We calculate the elastic constant C13, minimum optical phonon frequency, elastic constant C33 and elastic constant C12 of 16 crystals of space group P3m1 with PET-OMat-S, using UPET, and collect the results below.

| crystal | C13 (GPa) | min. optical phonon at Γ (cm⁻¹) | C33 (GPa) | C12 (GPa) |
|---|---|---|---|---|
| ZnPbTeSe | 23.4 | 25.83 | 48.2 | 22.35 |
| GaBSbP3 | 17.1 | 46.12 | 74.4 | 24.48 |
| MgPbTeSe | 29.4 | 30.10 | 36.4 | 27.57 |
| Zn3Te2Se | 24.1 | 34.79 | 88.0 | 30.07 |
| CaZn3SeS3 | 34.9 | 13.45 | 108.7 | 38.86 |
| Si4GeSnC4 | 91.4 | 81.58 | 315.1 | 61.06 |
| Hf2GeSn | 60.6 | 46.74 | 116.0 | 63.81 |
| InNiAu2Sn | 54.9 | 34.83 | 95.1 | 93.31 |
| Fe3Co7 | 20.4 | 42.90 | 177.9 | 95.31 |
| TiSi4C5 | 63.4 | 96.05 | 451.1 | 100.67 |
| TiCo8Mo3 | 113.8 | 33.15 | 312.9 | 116.82 |
| TaNbVC3 | 182.1 | 104.72 | 495.8 | 168.77 |
| HfTaCrN3 | 201.4 | 87.01 | 343.4 | 175.94 |
| Ta4WCN4 | 182.8 | 72.09 | 693.2 | 187.31 |
| GaB2SbN2 | 90.1 | 101.06 | 322.3 | 434.52 |
| Ti2SiCN2 | 115.9 | 86.92 | 534.0 | 535.13 |

A higher minimum optical phonon frequency usually goes with a higher elastic constant C33 in this set. GaB2SbN2 and Ta4WCN4 go the other way. GaB2SbN2 has the higher minimum optical phonon frequency, 101.06 cm⁻¹ against 72.09 cm⁻¹, and still its elastic constant C33 is lower, 322.3 GPa against 693.2 GPa. Splitting the table, the 4 crystals that contain selenium give a mean minimum optical phonon frequency of 26.04 cm⁻¹, the remaining ones 69.43 cm⁻¹.